Poisson's ratio, elastic constant C13 and bulk modulus for crystals of space group P3m1: calculated values

The table below lists Poisson's ratio, elastic constant C13 and bulk modulus for 13 crystals of space group P3m1, all calculated with LDA in SIESTA.

| crystal | Poisson's ratio | C13 (GPa) | bulk modulus (GPa) |
|---|---|---|---|
| B2PN | 0.158 | 59.90 | 227.4 |
| ZnCdHgS3 | 0.407 | 63.87 | 80.0 |
| ZnCd2Se3 | 0.388 | 50.87 | 67.0 |
| ZnCdHgSe3 | 0.404 | 51.78 | 66.5 |
| MgCdHgS3 | 0.388 | 48.76 | 65.7 |
| Zn2TeS | 0.327 | 40.81 | 64.7 |
| ZnCdHgTe3 | 0.360 | 39.95 | 55.9 |
| ZnHgTeSe | 0.384 | 41.37 | 53.9 |
| GeTeSe | 0.408 | 34.94 | 48.9 |
| MgCdHgTe3 | 0.371 | 32.40 | 45.5 |
| ZrSeS | 0.217 | 12.91 | 43.7 |
| LiInSe2 | 0.341 | 20.33 | 36.2 |
| In4TeSeS2 | 0.280 | 22.09 | 36.0 |

Looking at the bulk modulus, B2PN sits at the top with 227.4 GPa, while In4TeSeS2 is at the bottom with 36.0 GPa. If you compare crystals two at a time, the one with the higher elastic constant C13 mostly also has the higher bulk modulus. The tendency does not hold for In4TeSeS2 and ZrSeS. The elastic constant C13 is 22.09 GPa for In4TeSeS2 and 12.91 GPa for ZrSeS, while the bulk modulus is 36.0 GPa and 43.7 GPa respectively, so the bulk modulus of In4TeSeS2 is lower. In the series ZnCdHgS3 80.0 GPa, ZnCdHgSe3 66.5 GPa, ZnCdHgTe3 55.9 GPa, only one element changes, moving down its group, and the bulk modulus falls at every step.